## Table of electronic permittivity, volume per atom and density for crystals that contain tin

Electronic permittivity, volume per atom and density of 11 crystals that contain tin, from r2SCAN calculations in the unnamed plane-wave code.

| crystal | structure | electronic relative permittivity | volume per atom (Å³) | density (g/cm³) |
|---|---|---|---|---|
| TiZn2SnO6 | R3 | 4.831 | 10.9 | 6.005 |
| Mg3ZnSiSnO8 | R3m | 3.397 | 10.4 | 4.691 |
| SiSnC2 | P3m1 | 7.756 | 13.1 | 5.410 |
| Ge5SnN8 | Pm | 5.001 | 13.0 | 5.418 |
| SnO2 | rutile | 4.116 | 12.1 | 6.902 |
| Mg2TiSnO6 | R3 | 4.039 | 10.8 | 4.799 |
| HfSn3O8 | P2 | 4.216 | 12.0 | 7.656 |
| SiGe3Sn2N8 | Pm | 5.195 | 13.3 | 5.298 |
| Mg2SnO4 | spinel | 3.510 | 11.2 | 4.878 |
| NaGaSnS4 | I-4 | 4.545 | 26.1 | 3.093 |
| GeSnO4 | I4_1md | 4.135 | 10.7 | 6.596 |

Electronic permittivity is highest for SiSnC2 (7.756) and lowest for Mg3ZnSiSnO8 (3.397). Volume per atom and electronic permittivity tend to rise together in this table. SnO2 and TiZn2SnO6 go against this. SnO2 has the larger volume per atom (12.1 Å³ against 10.9 Å³) but a lower electronic permittivity (4.116 against 4.831). Similar volume per atom, different electronic permittivity: SiSnC2 has 13.1 Å³ and 7.756, Ge5SnN8 has 13.0 Å³ and 5.001.